For 11 crystals that contain strontium, the mean nearest-neighbour distance, bulk modulus, shear modulus and elastic constant C44 were calculated with MACE-MPA-0 in MACE. The values are given below.

| crystal | mean nearest-neighbour distance (Å) | bulk modulus (GPa) | shear modulus (GPa) | C44 (GPa) |
|---|---|---|---|---|
| Sr2AlBiO6 (P4/mmm) | 2.12 | 127 | 83.92 | 78.2 |
| Sr2HfNbO6 (P4/m) | 2.19 | 151 | 80.47 | 69.8 |
| SrCaVO4 (I4mm) | 2.08 | 126 | 54.91 | 58.9 |
| BaSrTa2O6 (P4/mmm) | 2.21 | 171 | 71.36 | 51.8 |
| Sr4AuPt3As4 (P6_3/mmc) | 2.77 | 71 | 33.85 | 28.3 |
| SrInSn (P6_3/mmc) | 3.08 | 35 | 22.81 | 27.0 |
| SrCrO4 (I4_1/amd) | 1.82 | 55 | 15.19 | 20.4 |
| SrCaSb (I4/mmm) | 3.38 | 34 | 23.01 | 20.1 |
| K5Sr2Sb3 (I4/mmm) | 3.55 | 16 | 9.57 | 9.6 |
| KSrIn3P4 (P-43m) | 2.79 | 39 | 7.62 | 4.7 |
| Sr2MgReS6 (Fm-3m) | 2.58 | 57 | 6.30 | 0.9 |

A tendency is seen for the mean nearest-neighbour distance to be smaller in crystals whose bulk modulus is higher. Against the tendency, the mean nearest-neighbour distance of BaSrTa2O6 is larger than that of SrCrO4 (2.21 Å against 1.82 Å), although BaSrTa2O6 has the higher bulk modulus (171 GPa against 55 GPa). Mean nearest-neighbour distance: maximum for K5Sr2Sb3 (3.55 Å), minimum for SrCrO4 (1.82 Å).